Results for films that contain indium: electron affinity, band gap and ionisation energy

For 10 films that contain indium, the electron affinity, band gap and ionisation energy were calculated with PBE+D3 using CP2K 2026.2, and the results are collected in the table below. The crystal structures were relaxed beforehand with PBEsol.

| crystal | crystal structure | film | electron affinity (eV) | band gap (eV) | ionisation energy (eV) |
|---|---|---|---|---|---|
| AlInCu2O4(11-20) | P-3m1 | 7.7 Å | 4.19 | 0.219 | 4.40 |
| GaIn2As3(100) | Imm2 | 6.3 Å | 4.53 | 0.351 | 4.88 |
| InAs(110) | zinc blende | 15.1 Å | 4.31 | 0.489 | 4.80 |
| Al2GaIn3N6(010) | Cm | 5.0 Å | 4.38 | 0.610 | 4.99 |
| InCuSe2(110) | I-42d | 8.2 Å | 4.26 | 0.705 | 4.97 |
| AlGaInAs3(010) | Imm2 | 8.2 Å | 4.00 | 1.004 | 5.00 |
| AlIn2Sb3(100) | I-4m2 | 4.5 Å | 3.76 | 1.051 | 4.82 |
| InAlN2(11-20) | P3m1 | 9.9 Å | 4.22 | 1.095 | 5.32 |
| Ga2In3As2P3(11-20) | R3m | 8.2 Å | 3.93 | 1.240 | 5.17 |
| AlInAsP(11-20) | P3m1 | 8.1 Å | 3.91 | 1.493 | 5.40 |

The band gap and the ionisation energy broadly move together: crystals with a larger band gap mostly show a higher ionisation energy. The tendency does not hold for AlIn2Sb3(100) and Al2GaIn3N6(010). The band gap is 1.051 eV for AlIn2Sb3(100) and 0.610 eV for Al2GaIn3N6(010), while the ionisation energy is 4.82 eV and 4.99 eV respectively, so the ionisation energy of AlIn2Sb3(100) is lower.